### Films that contain oxygen: electron affinity, minimum direct gap and ionisation energy

Here are 8 films that contain oxygen, each with its electron affinity, minimum direct gap and ionisation energy. The numbers come from calculations with PBEsol, run in CP2K 2026.2. The geometries used here were relaxed in advance with r2SCAN.

\begin{tabular}{lrrrrr}
\hline
crystal & crystal structure & film & electron affinity (eV) & minimum direct gap (eV) & ionisation energy (eV) \\
\hline
BaSrO2(11-20) & P-6m2 & 5.5 Å & 1.313 & 0.9 & 2.2 \\
Li2SiO3(110) & Cmc2\_1 & 4.7 Å & 1.752 & 3.9 & 5.6 \\
HfO2(001) & P4\_2/mnm & 4.8 Å & 2.096 & 2.7 & 4.8 \\
Li2MgZrO4(100) & I-4m2 & 10.5 Å & 2.319 & 3.1 & 5.4 \\
Nb2O5(010) & Pmmn & 6.4 Å & 4.085 & 2.8 & 5.9 \\
CaMoO4(001) & I4\_1/a & 8.5 Å & 4.272 & 3.3 & 7.6 \\
SiO2(001) & C2/c & 10.3 Å & 4.824 & 1.9 & 6.8 \\
MgBi2O6(100) & P4\_2/mnm & 9.7 Å & 7.299 & 0.5 & 7.8 \\
\hline
\end{tabular}

Look down the table, and a pattern appears. A higher ionisation energy generally goes with a larger electron affinity. Li2SiO3(110) and HfO2(001) break the pattern. The ionisation energy of Li2SiO3(110), 5.6 eV, is higher than the 4.8 eV of HfO2(001). Even so, its electron affinity is smaller: 1.752 eV against 2.096 eV. At the top of the ionisation energy scale sits MgBi2O6(100), with 7.8 eV. At the bottom sits BaSrO2(11-20), with 2.2 eV.